Maximum atomic spin moment and work function for a set of films that contain oxygen

This table holds 9 films that contain oxygen. For each one it gives the maximum atomic spin moment and work function, as calculated with PBE in SIESTA 5.4.2. The atomic positions and cells had been relaxed with PBEsol before these runs.

\begin{tabular}{lrrrr}
\hline
crystal & crystal structure & film & max. spin moment of an atom (μB) & work function (eV) \\
\hline
Sr2CrO4(001) & I4/mmm & 12.5 Å & 1.72 & 2.18 \\
Ti3O5(001) & Cmcm & 9.9 Å & 0.19 & 3.00 \\
VAlO3(0001) & R-3 & 9.1 Å & 2.00 & 3.12 \\
Mn2CoO3(001) & Immm & 13.4 Å & 4.49 & 3.39 \\
TiNbO4(100) & I-4m2 & 5.9 Å & 0.00 & 3.39 \\
TaVO4(100) & Cmmm & 13.1 Å & 1.86 & 4.23 \\
TiVO4(100) & I-4m2 & 7.5 Å & 1.00 & 4.56 \\
VO2(100) & rutile & 6.8 Å & 1.44 & 5.58 \\
CrO2(100) & P4\_2/mnm & 11.0 Å & 2.18 & 5.90 \\
\hline
\end{tabular}

The maximum atomic spin moment is largest for Mn2CoO3(001) (4.49 μB) and smallest for TiNbO4(100) (0.00 μB). In this table, the maximum atomic spin moment and the work function show no clear relation. The mean maximum atomic spin moment is 0.40 μB for the 3 crystals that contain titanium, and 2.28 μB for the rest.